Table of minimum direct gap and mean nearest-neighbour distance for films with (11-20) faces that contain oxygen

The following table holds calculated minimum direct gap and mean nearest-neighbour distance for 12 films with (11-20) faces that contain oxygen. We run all calculations with PBE in VASP 6.6.1.

```
crystal,crystal structure,film,minimum direct gap (eV),mean nearest-neighbour distance (Å)
KCaCO3F(11-20),P-6m2,7.7 Å,3.8,1.79
Al2O3(11-20),R-3,4.8 Å,3.5,1.75
Li2TaNbO6(11-20),R-3,10.4 Å,3.2,1.90
MgAlGaO4(11-20),R3m,4.8 Å,2.7,1.84
Li2NbSbO6(11-20),R-3,5.2 Å,2.5,1.92
Mg3ZnO4(11-20),P3m1,8.2 Å,2.3,1.94
LaCuO2(11-20),R-3m,7.7 Å,2.2,1.94
ScInO3(11-20),R3c,8.2 Å,2.0,2.06
AlInO3(11-20),R3c,7.8 Å,1.7,1.91
ScInCdO4(11-20),R3m,7.0 Å,1.5,2.09
AlGaAg2O4(11-20),P-3m1,4.5 Å,1.2,1.90
ZnCdO2(11-20),P3m1,5.2 Å,1.1,1.99
```

Crystals with a larger minimum direct gap mostly have a smaller mean nearest-neighbour distance. One departure is seen for Mg3ZnO4(11-20), whose minimum direct gap of 2.3 eV is larger than the 1.2 eV of AlGaAg2O4(11-20), while its mean nearest-neighbour distance of 1.94 Å is larger than the 1.90 Å of AlGaAg2O4(11-20). At the top of the range for minimum direct gap stands KCaCO3F(11-20) with 3.8 eV. At the bottom stands ZnCdO2(11-20) with 1.1 eV.